The table below gives the density of states near the Fermi level and work function for 18 films with (11-20) faces. All values were obtained from r2SCAN calculations carried out in VASP. The crystal structures used in these calculations had been relaxed beforehand with PBE.

```
crystal          crystal structure    film  DOS within 0.2 eV of the Fermi level (states/eV per atom)  work function (eV)
Li2F(11-20)              CdI2 type   4.3 Å                                                        0.2                2.63
Ni2PtSi6(11-20)              P-3m1   7.9 Å                                                        0.2                4.74
BaSi2(11-20)             CdI2 type  12.2 Å                                                        0.3                2.96
Zr4C3N(11-20)                 R-3m   8.3 Å                                                        0.3                3.30
ZrTiC2(11-20)                 R-3m   8.0 Å                                                        0.3                3.71
AlCoAg(11-20)                 P3m1   7.0 Å                                                        0.4                4.29
CaAlSi(11-20)                P-6m2   8.4 Å                                                        0.5                4.22
TaNbP2(11-20)                P-6m2   6.6 Å                                                        0.5                4.12
LiYGa4(11-20)                P-6m2   6.5 Å                                                        0.6                4.32
TaAl(11-20)                WC type   5.9 Å                                                        0.6                3.82
Y2C(11-20)                    R-3m   7.2 Å                                                        0.7                2.81
TaNbC(11-20)                  P3m1   4.7 Å                                                        0.8                3.50
Ti2SnC(11-20)             P6_3/mmc   6.3 Å                                                        0.8                3.61
AlRuW(11-20)                  P3m1   4.2 Å                                                        0.9                3.96
FeNi(11-20)                   R-3m   5.0 Å                                                        1.0                4.27
Re(11-20)                      hcp   6.9 Å                                                        1.0                4.72
NaCuAs(11-20)             P6_3/mmc   8.1 Å                                                        1.0                4.60
BaPtSb(11-20)                P-6m2   6.9 Å                                                        1.0                3.40
```

With a work function of 4.74 eV, Ni2PtSi6(11-20) stands at the upper end of the range, while Li2F(11-20), at 2.63 eV, marks the lower end. No systematic correlation between the work function and the density of states near the Fermi level is apparent in these data.